**Maximum zone-centre phonon frequency without LO shift, minimum optical phonon frequency, volume per atom and band gap for a set of crystals that contain nitrogen**

For 6 crystals that contain nitrogen I computed maximum zone-centre phonon frequency without LO shift, minimum optical phonon frequency, volume per atom and band gap at the PBE level in CP2K. The table gives the values.

| crystal | max. phonon at Γ, no LO shift (cm⁻¹) | min. optical phonon at Γ (cm⁻¹) | volume per atom (Å³) | band gap (eV) |
|---|---|---|---|---|
| Ca2IN (R-3m) | 366.7 | 76.43 | 23.2 | 2.3 |
| Lu2InN3 (Immm) | 510.7 | 89.23 | 13.5 | 1.2 |
| Hf2SN2 (P-3m1) | 599.8 | 119.21 | 14.2 | 0.9 |
| Ti2CdN2 (P4mm) | 609.4 | 47.13 | 16.8 | 0.0 |
| ZrCdSbN (P3m1) | 709.0 | 59.10 | 25.6 | 0.0 |
| WN (wurtzite) | 711.7 | 86.95 | 11.8 | 0.0 |

Sorting by maximum zone-centre phonon frequency without LO shift shows a tendency: the crystals with a higher maximum zone-centre phonon frequency without LO shift mostly have a smaller band gap.

The densities here are likely slightly too low, since PBE usually gives volumes slightly larger than measured.